### A comparison of lattice parameter a, band gap and formation energy in crystals of space group P-3

Calculations with PBEsol in the unnamed plane-wave code provided the lattice parameter a, band gap and formation energy of 6 crystals of space group P-3, which are presented in the following table.

| crystal | a (Å) | band gap (eV) | formation energy (eV/atom) |
|---|---|---|---|
| K2ZrSb2S6 | 6.771 | 1.5 | -0.997 |
| K2HfSb2S6 | 6.762 | 1.8 | -0.998 |
| K2TiSb2S6 | 6.626 | 0.8 | -0.919 |
| SrGa2Ge2O8 | 5.371 | 3.0 | -2.039 |
| SrAl2Ge2O8 | 5.311 | 3.8 | -2.490 |
| NiAuF6 | 5.041 | 0.0 | -1.225 |

Among the crystals in the table, K2ZrSb2S6 has the largest lattice parameter a, at 6.771 Å, and NiAuF6 has the smallest lattice parameter a, at 5.041 Å. On the whole, a higher formation energy is accompanied by a larger lattice parameter a. An exception is K2TiSb2S6. Its formation energy (-0.919 eV/atom) is higher than that of K2ZrSb2S6 (-0.997 eV/atom), yet its lattice parameter a, 6.626 Å, is smaller than the 6.771 Å of K2ZrSb2S6. No steady trend in lattice parameter a is seen when one element is exchanged for the one below it in its group: K2TiSb2S6 6.626 Å, K2ZrSb2S6 6.771 Å, K2HfSb2S6 6.762 Å. The 3 crystals that contain potassium have a mean lattice parameter a of 6.720 Å, compared with 5.241 Å for the remaining ones.

Band gaps calculated with PBEsol are usually smaller than measured ones.